Below are the ionisation energy, band gap and electron affinity of 14 films that contain oxygen. They come from optB88-vdW calculations in SIESTA. Structural relaxation was done separately, with PBE.

| crystal | crystal structure | film | ionisation energy (eV) | band gap (eV) | electron affinity (eV) |
|---|---|---|---|---|---|
| HfGeO4(100) | Cmmm | 9.8 Å | 7.89 | 0.4 | 7.50 |
| ZnSnO3(001) | C2/m | 12.0 Å | 7.80 | 1.5 | 6.33 |
| TiO2(010) | Pbca | 13.9 Å | 7.79 | 2.2 | 5.56 |
| HfTiO4(001) | C2/m | 13.0 Å | 8.38 | 3.0 | 5.38 |
| SiO2(0001) | P3_121 | 11.0 Å | 8.62 | 3.7 | 4.91 |
| SiGeO4(110) | C222_1 | 5.1 Å | 8.64 | 4.2 | 4.44 |
| ZrGeO4(001) | I4_1/a | 10.7 Å | 7.57 | 3.5 | 4.07 |
| NbVO4(100) | Imm2 | 4.0 Å | 4.29 | 0.3 | 4.01 |
| Ta2O5(010) | Cmmm | 6.6 Å | 5.69 | 1.8 | 3.89 |
| MgZnO2(010) | Cm | 8.3 Å | 5.73 | 2.2 | 3.52 |
| BaLaGaO4(100) | I4mm | 6.0 Å | 3.99 | 1.1 | 2.88 |
| YNbO4(110) | C2/c | 4.8 Å | 6.31 | 3.7 | 2.57 |
| HfO2(100) | P4_2/nmc | 5.4 Å | 5.02 | 2.7 | 2.35 |
| BaWO4(001) | I4_1/a | 6.5 Å | 6.71 | 4.5 | 2.17 |

The electron affinity largely follows the ionisation energy. Crystals with a higher ionisation energy mostly show a larger electron affinity. An exception is BaWO4(001). Its ionisation energy of 6.71 eV is higher than the 4.29 eV of NbVO4(100). Its electron affinity of 2.17 eV is smaller than the 4.01 eV of NbVO4(100). The mean electron affinity is 5.34 eV among the 3 crystals that contain germanium and 3.96 eV among the remaining ones.